Table of shear modulus, density of states near the Fermi level and bulk modulus for crystals with the zinc-blende structure

For 6 crystals with the zinc-blende structure, the shear modulus, density of states near the Fermi level and bulk modulus were calculated with PBEsol in Quantum ESPRESSO and collected in the table below. The mean atomic mass was worked out from the formula and was not part of the computed results.

| crystal | shear modulus (GPa) | mean atomic mass (u) | DOS within 0.2 eV of the Fermi level (states/eV per atom) | bulk modulus (GPa) |
|---|---|---|---|---|
| GaBi | 21.07 | 139 | 0.11 | 42 |
| GePb | 17.74 | 140 | 0.17 | 42 |
| TiN | 85.11 | 31 | 0.43 | 216 |
| FeN | 78.70 | 35 | 0.64 | 301 |
| CoN | 54.36 | 36 | 0.71 | 279 |
| NiN | 29.20 | 36 | 0.88 | 239 |

A higher bulk modulus tended to go with a higher density of states near the Fermi level in this table. An example that did not follow was FeN against NiN. The bulk modulus was 301 GPa for FeN and 239 GPa for NiN, yet the density of states near the Fermi level of FeN (0.64 states/eV per atom) was lower than that of NiN (0.88 states/eV per atom).